## Crystals of space group P2 that contain oxygen and their calculated lattice parameter b and lattice parameter a

Using GPAW 26.7.0 at the r2SCAN level, the lattice parameter b and lattice parameter a were computed for 8 crystals of space group P2 that contain oxygen, and the table below reports them.

| crystal | b (Å) | a (Å) |
|---|---|---|
| Hf2TiGeO8 | 5.46 | 5.4434 |
| ZrHfGe2O8 | 5.46 | 5.4282 |
| ZrSiGeO6 | 6.13 | 5.3267 |
| LaLuTaNbO8 | 5.59 | 5.1693 |
| Hf3SnO8 | 5.73 | 4.8804 |
| Hf2GeSnO8 | 5.56 | 4.7921 |
| HfGe2SnO8 | 5.53 | 4.5634 |
| Ge3SnO8 | 5.43 | 4.4262 |

The largest lattice parameter a in this set belongs to Hf2TiGeO8 (5.4434 Å), and the smallest lattice parameter a belongs to Ge3SnO8 (4.4262 Å). In this table, lattice parameter b and lattice parameter a show no clear relation to each other. A mean lattice parameter a of 4.6655 Å is found for the 4 crystals that contain tin, and one of 5.3419 Å for the remaining crystals.